**Computed band gaps of crystals of space group Pm**

Below are the band gaps of 6 crystals of space group Pm. These were computed, not measured. We used LDA as run in CP2K. We did not relax the structures here. That had been done earlier with PBEsol. The mean atomic mass in the table followed directly from each formula.

```
crystal      band gap (eV)  mean atomic mass (u)
ZrTi2Pb3O9             2.0                 63.50
CoNi3Si2Ge2            0.0                 54.56
Cr2Hg4As3I3            0.0                125.98
CrAg6GeS8              0.2                 64.27
Al5InSb6               1.0                 81.69
Si4GeC3                0.0                 27.63
```

Band gap and mean atomic mass showed no clear relation in this table. The mean band gap was 0.1 eV for the 3 crystals that contain germanium. It was 1.0 eV for all other crystals. These calculations did not show whether every crystal here can be made. Some exist only on paper.